## Crystals that contain platinum and their calculated Fermi velocities

For 12 crystals that contain platinum, the Fermi velocities listed in the table are results of calculations carried out with Quantum ESPRESSO at the PBE level. Before these calculations, all structures were relaxed using PBEsol. The column of mean atomic masses derives from the formulas and not from the calculations.

```
crystal,mean atomic mass (u),mean Fermi velocity (×10⁵ m/s)
Fe2NiPt (P2/m),91.37,3.2
ZnCd2Pt (P4/mmm),121.32,9.7
MnPtSb (half-Heusler),123.93,7.8
PtRu3 (R-3m),124.57,5.2
MnCoPt2 (P3m1),126.01,3.1
CoNiPt2 (I-4m2),126.95,3.0
ZnNiAuPt (F-43m),129.03,4.7
NiPtW (Imm2),145.87,4.6
PtRh (R-3m),149.00,4.3
LuPtSn2 (P4/mmm),151.87,7.1
FePt3 (Cmmm),160.27,3.9
PtIr (P-3m1),193.65,4.0
```

Within this table, the mean atomic mass and the Fermi velocity show no clear relation to each other. The highest Fermi velocity in the set belongs to ZnCd2Pt (9.7 ×10⁵ m/s), and the lowest to CoNiPt2 (3.0 ×10⁵ m/s). A similar mean atomic mass does not guarantee a similar Fermi velocity: PtRh and LuPtSn2, with 149.00 u and 151.87 u, have Fermi velocities of 4.3 ×10⁵ m/s and 7.1 ×10⁵ m/s.